Here we have 6 crystals that contain bismuth. Their minimum direct gaps were computed with r2SCAN, using the unnamed plane-wave code. The structures used here had already been relaxed with PBEsol. The mean atomic mass in the table is not a calculated result: it follows directly from the chemical formula.

```
crystal            minimum direct gap (eV)  mean atomic mass (u)
Bi4Te3Se3 (Pm)                       1.016                   146
Bi2Se3 (Pnma)                        1.255                   131
Bi4SeS5 (P2_1/m)                     1.376                   108
Na2BiSbTe4 (C2/m)                    1.463                   111
InBiS3 (R3c)                         1.731                    84
In2Ag3BiO6 (C2/m)                    2.413                    72
```

At one end of the minimum direct gap range we find In2Ag3BiO6 with 2.413 eV, and at the other end Bi4Te3Se3 with 1.016 eV. On the whole, a crystal with a larger minimum direct gap usually has a lower mean atomic mass. The tendency does not hold for Na2BiSbTe4 and Bi4SeS5. The minimum direct gap is 1.463 eV for Na2BiSbTe4 and 1.376 eV for Bi4SeS5, while the mean atomic mass is 111 u and 108 u respectively, so the mean atomic mass of Na2BiSbTe4 is higher. Taking the 3 crystals that contain selenium on their own gives a mean minimum direct gap of 1.216 eV, against 1.869 eV for the others.